# Crystals of space group P-3m1: density of states near the Fermi level and Fermi velocity

Here we collect the density of states near the Fermi level and Fermi velocity of 9 crystals of space group P-3m1. The values come from calculations with LDA, run in FLEUR MaX-R8.1. A separate relaxation with PBEsol gave the crystal structures used here. The formula alone gives the mean atomic mass. No calculation is needed for it.

```
crystal,DOS within 0.2 eV of the Fermi level (states/eV per atom),mean atomic mass (u),mean Fermi velocity (×10⁵ m/s)
MnCrTe2,0.8,91,2.5
Ni2Pt,1.7,104,2.8
Ti2Ni,1.1,51,3.1
Ta2Nb,1.3,152,3.9
TiWN2,0.2,65,4.0
VMoN2,0.5,44,5.0
VWN2,0.5,66,5.0
NbMoN2,0.4,54,6.1
TaMoN2,0.4,76,6.2
```

The lowest Fermi velocity belongs to MnCrTe2 (2.5 ×10⁵ m/s). The highest belongs to TaMoN2 (6.2 ×10⁵ m/s). The density of states near the Fermi level tends to fall as the Fermi velocity rises. When the Fermi velocity is higher, the density of states near the Fermi level is mostly lower. An exception is Ta2Nb. Its Fermi velocity of 3.9 ×10⁵ m/s is higher than the 2.5 ×10⁵ m/s of MnCrTe2. Its density of states near the Fermi level of 1.3 states/eV per atom is higher than the 0.8 states/eV per atom of MnCrTe2. The series VMoN2 5.0 ×10⁵ m/s, NbMoN2 6.1 ×10⁵ m/s, TaMoN2 6.2 ×10⁵ m/s changes one element down a group. Its Fermi velocity goes up at each step.